### Density of states near the Fermi level and work function for a set of films with (001) faces

The table below lists the calculated density of states near the Fermi level and work function of 14 films with (001) faces. All values were obtained with r2SCAN+rVV10 in VASP 6.6.1. These calculations start from structures that had previously been relaxed with PBE.

| crystal | crystal structure | film | DOS within 0.2 eV of the Fermi level (states/eV per atom) | work function (eV) |
|---|---|---|---|---|
| NiB(001) | Cmcm | 7.5 Å | 0.34 | 5.2 |
| CaAg(001) | Cmcm | 9.4 Å | 0.54 | 3.2 |
| TiAl2(001) | I4_1/amd | 18.2 Å | 0.42 | 4.4 |
| Zr2TiN3(001) | I4/mmm | 20.3 Å | 0.35 | 2.2 |
| MgPb(001) | C2/m | 16.1 Å | 0.37 | 4.1 |
| VPt2(001) | Immm | 8.4 Å | 1.24 | 5.3 |
| Ta2NbSi6(001) | C222 | 19.8 Å | 0.54 | 4.3 |
| CoWP(001) | Pnma | 6.7 Å | 0.61 | 4.4 |
| HfTa2C3(001) | Immm | 4.8 Å | 0.59 | 4.3 |
| Nb(001) | – | 12 Å, Nb at the surface | 1.21 | 3.6 |
| CrTe(001) | rock salt | 8.6 Å | 0.33 | 4.0 |
| LaNiSi2(001) | Cmcm | 8.2 Å | 0.55 | 3.9 |
| Nb5Fe2(001) | – | 12 Å, Fe at the surface | 1.03 | 4.3 |
| RhRuO4(001) | P2_1/c | 5.1 Å | 0.43 | 5.5 |

- Comparing the density of states near the Fermi level with the work function across the table reveals no consistent pattern.
- The mean density of states near the Fermi level is 0.52 states/eV per atom for the crystals outside the group of 3 that contain niobium, and 0.93 states/eV per atom within that group.
- At the upper end of the density of states near the Fermi level column stands VPt2(001) with 1.24 states/eV per atom. At the lower end stands CrTe(001) with 0.33 states/eV per atom.